## Table of elastic constant C13, volume per atom, elastic constant C33 and maximum zone-centre phonon frequency without LO shift for crystals of three elements

For 10 crystals of three elements, we calculated the elastic constant C13, volume per atom, elastic constant C33 and maximum zone-centre phonon frequency without LO shift with PET-OMat-S, using UPET. The results are collected in the table.

```
crystal    structure  C13 (GPa)  volume per atom (Å³)  C33 (GPa)  max. phonon at Γ, no LO shift (cm⁻¹)
Ni3RuSi4          R3        149                 11.80      324.0                                   407
MgRhAs2          R3m         50                 23.69       63.4                                   250
FeCo2Ni        P-6m2         62                 10.78      239.1                                   274
LiAlGe        I4_1md         36                 20.74      123.1                                   380
VFe5Co4       P4/mmm        144                 11.59      233.4                                   285
CrFeO3           R32        130                 10.44      288.9                                   638
Na6GeS         P-6m2          7                 25.99       40.5                                   195
Cu7Ag2Pt3      P-4m2        133                 13.79      203.1                                   218
Ga2BiAs         P3m1         20                 28.69       89.1                                   221
CuAg3Sn4       P-3m1         42                 23.01       84.7                                   177
```

Of all crystals in the table, Ni3RuSi4 has the highest elastic constant C33 (324.0 GPa), and Na6GeS has the lowest elastic constant C33 (40.5 GPa). If you compare the elastic constant C33 and the volume per atom column, you will see that a higher elastic constant C33 mostly goes with a smaller volume per atom. One exception is Ni3RuSi4, whose elastic constant C33 of 324.0 GPa is higher than the 239.1 GPa of FeCo2Ni, whilst its volume per atom, 11.80 Å³, is larger than 10.78 Å³. Among the crystals in the table, 3 contain iron. Their mean elastic constant C33 is 253.8 GPa, compared with 132.6 GPa for all others.